Volume per atom, formation energy and density of crystals of space group P2/m that contain silicon

This memo covers 6 crystals of space group P2/m that contain silicon. Their volume per atom, formation energy and density come from PBEsol calculations run in VASP and are given in the table that follows. Note for newcomers: the mean atomic mass column comes from the chemical formula, not from the calculations.

| crystal | volume per atom (Å³) | formation energy (eV/atom) | density (g/cm³) | mean atomic mass (u) |
|---|---|---|---|---|
| TiSi3O8 | 8.476 | -2.87 | 4.247 | 21.68 |
| ZrSi3O8 | 9.025 | -2.85 | 4.653 | 25.29 |
| HfSi3O8 | 8.940 | -2.90 | 6.048 | 32.56 |
| NiPd2IrSi8 | 14.917 | -0.41 | 6.386 | 57.37 |
| NiIrRu2Si8 | 14.484 | -0.43 | 6.475 | 56.48 |
| Au3Pd2Si3Bi2 | 19.247 | -0.08 | 11.267 | 130.60 |

Sorting by mean atomic mass and by volume per atom gives broadly similar orders, since crystals with a higher mean atomic mass tend to have a larger volume per atom. HfSi3O8 and ZrSi3O8 go against this tendency. The mean atomic mass of HfSi3O8 (32.56 u) is higher than that of ZrSi3O8 (25.29 u), yet its volume per atom (8.940 Å³) is smaller than the volume per atom of ZrSi3O8 (9.025 Å³). For TiSi3O8 8.476 Å³, ZrSi3O8 9.025 Å³, HfSi3O8 8.940 Å³, where only one element changes down a group of the periodic table, the volume per atom is not monotonic.